For 8 films that contain tantalum, the band gap, electron affinity, surface energy and ionisation energy given below were obtained from LDA calculations performed with Quantum ESPRESSO.

```
crystal         crystal structure    film  band gap (eV)  electron affinity (eV)  surface energy (J/m²)  ionisation energy (eV)
TaNO(001)                  P2_1/c   7.6 Å           1.77                    5.43                    2.1                   7.200
Li2TaNbN4(010)               C2/m   6.1 Å           1.49                    3.25                    2.0                   4.740
LiTaO3(11-20)                 R3c   5.1 Å           3.88                    2.73                    1.4                   6.604
TaAlO4(100)                 I-4m2   7.6 Å           3.13                    4.14                    1.2                   7.269
TaSeN(010)                 P2_1/c   5.7 Å           0.43                    5.80                    1.1                   6.229
LaTaO4(001)                P2_1/c   3.8 Å           4.28                    1.93                    1.0                   6.210
Ta2O5(010)                   Cmmm  13.0 Å           0.90                    5.02                    0.9                   5.917
TaNbO5(100)                Pmn2_1   5.7 Å           2.26                    4.16                    0.9                   6.418
```

The electron affinity tends to be smaller where the band gap is larger, although the trend is not strict. Not all crystals follow this pattern. The band gap is larger for TaNbO5(100) (2.26 eV) than for Li2TaNbN4(010) (1.49 eV), whereas the electron affinity of TaNbO5(100) (4.16 eV) is larger than that of Li2TaNbN4(010) (3.25 eV). The largest electron affinity in the table is that of TaSeN(010), at 5.80 eV, whereas LaTaO4(001), at 1.93 eV, has the smallest.